This log entry collects the density of states near the Fermi level, density and mean nearest-neighbour distance of 8 crystals that contain platinum, calculated at the optB88-vdW level in VASP. Mean atomic mass comes from the chemical formula, not from the calculations.

| crystal | structure | DOS within 0.2 eV of the Fermi level (states/eV per atom) | mean atomic mass (u) | density (g/cm³) | mean nearest-neighbour distance (Å) |
|---|---|---|---|---|---|
| LiPt2Sn | Heusler | 0.45 | 129 | 13.3 | 2.755 |
| Al2CuPt | P3m1 | 0.37 | 78 | 8.7 | 2.544 |
| ZnPtGe2 | P-3m1 | 0.42 | 101 | 9.0 | 2.596 |
| Pd2PtRuGe4 | Pm | 0.33 | 100 | 10.0 | 2.498 |
| Pt2Ge | P-62m | 0.23 | 154 | 15.9 | 2.512 |
| CoPtSi | P6_3/mmc | 0.55 | 94 | 12.2 | 2.429 |
| VPt | Pmma | 1.06 | 123 | 14.3 | 2.681 |
| Ni6PdPt | P4/mmm | 1.65 | 82 | 11.2 | 2.577 |

Looking down the density column, the values run from 8.7 g/cm³ for Al2CuPt to 15.9 g/cm³ for Pt2Ge. Set side by side, mean atomic mass and density mostly move in the same direction, a higher mean atomic mass going with a higher density. An exception is ZnPtGe2 against CoPtSi. Its mean atomic mass is higher (101 u against 94 u), yet its density is lower (9.0 g/cm³ against 12.2 g/cm³). For ZnPtGe2 the atoms weigh more on average, yet the density is lower than for CoPtSi. They take up more room: 18.75 Å³ per atom against 12.78 Å³.